Calculated surface energy and mean nearest-neighbour distance for 8 films with (0001) faces are tabulated here. Method: PET-OMat-S, program: UPET.

| crystal | crystal structure | film | surface energy (J/m²) | mean nearest-neighbour distance (Å) |
|---|---|---|---|---|
| GeO2(0001) | P3_221 | 5.7 Å | 1.54 | 1.7119 |
| Rh3Si2(0001) | P-3m1 | 5.0 Å | 1.66 | 2.4051 |
| CrSi2(0001) | P6_222 | 10.6 Å | 1.64 | 2.4155 |
| Co(0001) | hcp | 9.9 Å | 2.11 | 2.4439 |
| Fe2Ni9Pt(0001) | P-3m1 | 18.6 Å | 2.20 | 2.4934 |
| GaFe3(0001) | P6_3/mmc | 8.2 Å | 1.79 | 2.5160 |
| Ti(0001) | hcp | 9.3 Å | 1.71 | 2.7846 |
| Pb(0001) | hcp | 11.9 Å | 0.23 | 3.4405 |

The surface energy is highest for Fe2Ni9Pt(0001) and lowest for Pb(0001), at 2.20 J/m² and 0.23 J/m². The mean nearest-neighbour distance and the surface energy show no clear relation in this table.